### Mercury interstitials: defect formation energy and density of states near the Fermi level

The defect formation energy and density of states near the Fermi level given here for 6 mercury interstitials are computed values. They come from PBEsol calculations carried out with VASP.

| crystal | crystal structure | defect | defect formation energy (eV) | DOS within 0.4 eV of the Fermi level (states/eV per atom) |
|---|---|---|---|---|
| YHg | CsCl type | Hg interstitial, cell of 33 atoms | 3.449 | 0.8 |
| BaHg | CsCl type | Hg interstitial, cell of 33 atoms | 2.156 | 0.7 |
| Mg2Hg | Pnma | Hg interstitial, cell of 25 atoms | 2.152 | 0.3 |
| Zn4HgAs3 | P4/mmm | Hg interstitial, cell of 33 atoms | 1.820 | 0.3 |
| Cs2HgGeCl6 | Amm2 | Hg interstitial, cell of 31 atoms | 1.362 | 0.1 |
| Ba2CuHgO4 | P4/mmm | Hg interstitial, cell of 33 atoms | 1.168 | 0.1 |

In this table, defect formation energy and density of states near the Fermi level mostly rise together. A few crystals may depart from this. In defect formation energy, the Hg interstitial in BaHg and the Hg interstitial in Mg2Hg are almost the same, with 2.156 eV and 2.152 eV. In density of states near the Fermi level, they differ markedly, with 0.7 states/eV per atom and 0.3 states/eV per atom.

Defect energies are given for neutral defects. The reference for exchanged atoms is the pure elements.